## Crystals of three elements: calculated maximum atomic spin moments

For 10 crystals of three elements, the table gives the maximum atomic spin moments. These values come from calculations with HSE06, carried out in VASP. The structures used here were not relaxed with the same method. They had been relaxed earlier with PBEsol. The mean atomic mass comes straight from the formula and is not an outcome of the calculations.

```
crystal           max. spin moment of an atom (μB)  mean atomic mass (u)
MoSnO4 (I4_1md)                                1.8                    46
FeSe3C (R-3c)                                  2.2                    61
TaCrTe4 (Cmmm)                                 3.2                   124
KFeTe2 (C2/c)                                  3.5                    88
ZnCrTe2 (R-3m)                                 3.7                    93
MnNF (Cmmm)                                    3.8                    29
Mn3PtN (P-4m2)                                 3.8                    75
Ti3MnS6 (R-3)                                  4.0                    39
InFe3O6 (R3)                                   4.2                    38
MnZnTe2 (P4/mmm)                               4.4                    94
```

In this set, the mean atomic mass does not follow the maximum atomic spin moment in any recognisable way. Averaged over the 4 crystals that contain manganese, the maximum atomic spin moment comes to 4.0 μB. For the remaining crystals the mean is 3.1 μB. The maximum atomic spin moment spans from 1.8 μB for MoSnO4 up to 4.4 μB for MnZnTe2.